The table below lists mean nearest-neighbour distance, ionisation energy and electron affinity for 18 films with (100) faces, all calculated with WC in SIESTA 5.4.2.

```
crystal            crystal structure                     film  mean nearest-neighbour distance (Å)  ionisation energy (eV)  electron affinity (eV)
ZnHgF4(100)                        –   10 Å, F at the surface                                2.063                   7.716                     5.9
AlInSbN3(100)                      –  10 Å, Sb at the surface                                1.984                   4.899                     3.0
GaIn2P3(100)                   I-4m2                    4.0 Å                                2.423                   5.234                     3.7
Cs4PF(100)                    Pmn2_1                    5.7 Å                                2.842                   0.481                     0.4
Y2Si3N4O3(100)               P-42_1m                    3.8 Å                                1.787                   4.941                     2.2
In3As2N(100)                    Imm2                    6.0 Å                                2.321                   5.011                     4.3
TiO2(100)                     rutile                   11.6 Å                                1.879                   7.513                     5.5
NaZnSb(100)                   P4/nmm                   11.0 Å                                2.826                   3.359                     3.3
Mg3ZnSn2O6(100)                    –  13 Å, Sn at the surface                                2.098                   4.789                     3.1
LaVO4(100)                  I4_1/amd                    3.8 Å                                1.831                   6.689                     3.3
KAuS(100)                       Cmcm                   15.7 Å                                2.610                   4.286                     2.3
Zn3Hg3Cl2F10(100)                  –  10 Å, Cl at the surface                                2.105                   6.527                     5.9
AlIn2N3(100)                       –  10 Å, In at the surface                                1.979                   5.219                     4.3
LiCuO2(100)                     C2/m                   10.0 Å                                1.902                   5.954                     5.8
Mg3ZnCd2O6(100)                    –  13 Å, Cd at the surface                                2.106                   4.809                     4.3
GeSnO4(100)                     Cmmm                   12.9 Å                                1.931                   7.894                     7.4
HfTiO4(100)                    I-4m2                    5.9 Å                                1.890                   6.530                     4.0
Mg5ZnO6(100)                       –  13 Å, Mg at the surface                                2.107                   4.885                     1.5
```

For most of these crystals, a larger mean nearest-neighbour distance goes along with a lower ionisation energy. The tendency does not hold for ZnHgF4(100) compared with Y2Si3N4O3(100). Although the mean nearest-neighbour distance of ZnHgF4(100) is larger, at 2.063 Å against 1.787 Å, its ionisation energy of 7.716 eV is higher than the 4.941 eV of Y2Si3N4O3(100). At one end of the mean nearest-neighbour distance range we find Cs4PF(100) with 2.842 Å, and at the other end Y2Si3N4O3(100) with 1.787 Å.